**Results for crystals that contain silicon: minimum direct gaps**

In the table below are the minimum direct gaps of 13 crystals that contain silicon. These values were not taken from elsewhere but calculated by us with B1WC in VASP 6.6.1. The geometries entering these calculations come from an earlier relaxation with r2SCAN. Unlike the other columns, the mean atomic mass was not calculated but taken from the formula of each crystal.

\begin{tabular}{lrr}
\hline
crystal & minimum direct gap (eV) & mean atomic mass (u) \\
\hline
Cu2HgSiTe4 (Pmn2\_1) & 1.0 & 108.27 \\
MoSiGe (P3\_212) & 1.1 & 65.55 \\
Cu2HgSiS4 (Pmn2\_1) & 1.6 & 60.50 \\
Si9C (I-4) & 1.9 & 26.48 \\
Si9Sn (I-4) & 1.9 & 37.15 \\
MgSiAs2 (I-42d) & 1.9 & 50.56 \\
Ag4SiGeS6 (P1) & 1.9 & 60.38 \\
Si9Ge (I-4) & 2.0 & 32.54 \\
SiSe2 (C222\_1) & 2.9 & 62.01 \\
BeSiN2 (I-42d) & 4.8 & 16.28 \\
MgSiN2 (I-42d) & 4.9 & 20.10 \\
SiO2 (rutile) & 7.3 & 20.03 \\
SiO2 (C222\_1) & 7.4 & 20.03 \\
\hline
\end{tabular}

Looking across the table, the mean atomic mass and the minimum direct gap mostly move in opposite directions, so that a higher mean atomic mass usually comes with a smaller minimum direct gap. This tendency does not hold everywhere. SiSe2 has a higher mean atomic mass than Si9C (62.01 u against 26.48 u), yet its minimum direct gap of 2.9 eV is larger than the 1.9 eV of Si9C. The minimum direct gap ranges from 1.0 eV for Cu2HgSiTe4 up to 7.4 eV for SiO2 (C222_1).